For this numerical experiment the minimum direct gap and volume per atom of 6 crystals that contain rubidium were calculated with r2SCAN+D3(BJ), using VASP, and the results are collected in the following table. No calculation was needed for the mean atomic mass, which is obtained directly from the chemical formula.

| crystal | structure | minimum direct gap (eV) | mean atomic mass (u) | volume per atom (Å³) |
|---|---|---|---|---|
| RbCdCl3 | cubic perovskite | 3.3 | 61 | 27.968 |
| RbSnCl3 | cubic perovskite | 0.8 | 62 | 33.096 |
| RbLaO2 | R-3m | 3.9 | 64 | 19.491 |
| RbPbCl3 | cubic perovskite | 2.3 | 80 | 35.182 |
| Rb2CdCl2F2 | P4/mmm | 4.7 | 56 | 26.357 |
| Rb2CaH2Cl2 | P4/mmm | 4.2 | 41 | 28.202 |

Crystals with a higher mean atomic mass tend to have a smaller minimum direct gap, although the trend is not strict. One pair that departs from this trend is RbLaO2 and RbCdCl3. Although the mean atomic mass of RbLaO2 is higher (64 u compared with 61 u), its minimum direct gap of 3.9 eV is larger than the 3.3 eV found for RbCdCl3.

Within the table, Rb2CdCl2F2 has the largest minimum direct gap, at 4.7 eV, while RbSnCl3 has the smallest, at 0.8 eV. RbCdCl3 and RbSnCl3 have nearly the same mean atomic mass, 61 u and 62 u, but clearly different values of minimum direct gap, namely 3.3 eV and 0.8 eV.